### Results for crystals of space group R3m that contain sulfur: formation energy and lattice parameter a

We computed the formation energy and lattice parameter a of 13 crystals of space group R3m that contain sulfur at the r2SCAN+D3(BJ) level in the unnamed plane-wave code, and the table gathers the values. The mean atomic mass needs no calculation beyond the formula of each crystal.

| crystal | mean atomic mass (u) | formation energy (eV/atom) | a (Å) |
|---|---|---|---|
| Hg5Te2Se2S | 144.82 | -0.1931 | 4.42 |
| Cd5Te2Se2S | 100.73 | -0.6441 | 4.40 |
| BiSbTe2S | 123.60 | -0.2324 | 4.21 |
| InBiTe2S | 122.21 | -0.3894 | 4.15 |
| Zn5Te2Se2S | 77.21 | -0.7017 | 4.08 |
| Zn3CdSe2S2 | 66.33 | -0.8726 | 3.97 |
| In2SeS | 85.17 | -0.7082 | 3.95 |
| ZnS | 48.72 | -1.0305 | 3.79 |
| NbTeS | 84.19 | -0.8848 | 3.51 |
| TaTeS | 113.54 | -0.8081 | 3.50 |
| WTeS | 114.50 | -0.4760 | 3.34 |
| NbS2 | 52.34 | -1.2802 | 3.33 |
| ReTeS | 115.29 | -0.0938 | 3.28 |

ReTeS has the highest formation energy in the table, at -0.0938 eV/atom, and NbS2 has the lowest formation energy, at -1.2802 eV/atom. As a rule, though not a strict one, the mean atomic mass increases along with the formation energy. The trend does not hold for Zn5Te2Se2S and TaTeS. Although the formation energy of Zn5Te2Se2S is higher (-0.7017 eV/atom versus -0.8081 eV/atom), its mean atomic mass (77.21 u) is lower than that of TaTeS (113.54 u). A second exception is ReTeS, which has a higher formation energy than BiSbTe2S (-0.0938 eV/atom against -0.2324 eV/atom), yet its mean atomic mass is lower than that of BiSbTe2S (115.29 u against 123.60 u). Of the crystals listed, 9 contain tellurium. Their formation energy averages -0.4915 eV/atom, against -0.9729 eV/atom for the remaining ones. In the series Zn5Te2Se2S -0.7017 eV/atom, Cd5Te2Se2S -0.6441 eV/atom, Hg5Te2Se2S -0.1931 eV/atom, where only one element changes down its group, the formation energy increases step by step.